This exercise uses 15 point defects in crystals that contain selenium. Their substitution energy and density of states near the Fermi level come from calculations with PBE+D3(BJ) in GPAW 26.7.0.

```
crystal     crystal structure                      defect  substitution energy (eV)  DOS within 0.4 eV of the Fermi level (states/eV per atom)
TaSe2                  P6_3mc  Sb-doped, cell of 36 atoms                      1.87                                                       0.66
VSe2                CdI2 type  Cl-doped, cell of 27 atoms                     -0.98                                                       0.61
Nb2SeS3                  P3m1  Br-doped, cell of 24 atoms                     -0.73                                                       0.60
VMoSeS3                  P3m1   P-doped, cell of 24 atoms                      1.27                                                       0.46
NbWSe2S2                 P3m1   N-doped, cell of 24 atoms                      1.01                                                       0.37
VWSe2S2                 P-6m2   P-doped, cell of 24 atoms                      1.34                                                       0.37
TaPtSeS3                 P3m1   N-doped, cell of 24 atoms                      3.18                                                       0.36
TaWSe4                  P-6m2   I-doped, cell of 24 atoms                      0.87                                                       0.34
TiSnSe4                  P2/m  As-doped, cell of 24 atoms                      1.08                                                       0.32
NbMo3Se4S4               P3m1  Br-doped, cell of 36 atoms                      0.59                                                       0.31
TiSeS                    P3m1  Cl-doped, cell of 36 atoms                     -0.87                                                       0.31
ZrHfTe3Se                P3m1  Br-doped, cell of 36 atoms                     -0.87                                                       0.30
NbSn3Se2S6              P-3m1   I-doped, cell of 36 atoms                      0.01                                                       0.30
WSnSe4                  P-6m2  In-doped, cell of 24 atoms                     -0.19                                                       0.27
Hf2TeSe3                 P3m1  Sb-doped, cell of 24 atoms                      2.35                                                       0.26
```

Is the substitution energy related to the density of states near the Fermi level here? The table shows no clear link. Of all the crystals, N-doped TaPtSeS3 has the highest substitution energy. It is 3.18 eV. At the other end stands Cl-doped VSe2, with -0.98 eV. Now group the crystals. Those that contain tantalum number 3. Their substitution energy averages 1.97 eV, against 0.33 eV for the others. The defects are neutral. Their energies are for atoms exchanged with the pure elements.